Crystals that contain hydrogen and their band gaps

We calculated the band gaps of 7 crystals that contain hydrogen with GLLB-SC, using GPAW 26.7.0, and the results are listed below. We did not relax the structures with the same method. They had already been relaxed with PBEsol. Unlike the other columns, the mean atomic mass is taken from the formula and not from the calculations.

| crystal | band gap (eV) | mean atomic mass (u) |
|---|---|---|
| NaH (rock salt) | 7.96 | 12 |
| NaZnSiHO4 (P2_12_12_1) | 6.70 | 23 |
| AlH3 (R-3c) | 5.54 | 8 |
| BaAlSiH (P3m1) | 1.62 | 48 |
| SrAlSiH (P3m1) | 1.45 | 36 |
| CaAlSiH (P3m1) | 1.06 | 24 |
| BaTlSiH (P3m1) | 0.22 | 93 |

The largest band gap in the table belongs to NaH (7.96 eV). The smallest band gap belongs to BaTlSiH (0.22 eV). Crystals with a larger band gap tend to have a lower mean atomic mass, though not in every case. Compare BaAlSiH with CaAlSiH: BaAlSiH has a larger band gap (1.62 eV versus 1.06 eV), and still its mean atomic mass of 48 u is higher than the 24 u of CaAlSiH. In the series CaAlSiH 1.06 eV, SrAlSiH 1.45 eV, BaAlSiH 1.62 eV, only one element changes, moving down a group, and the band gap increases every time.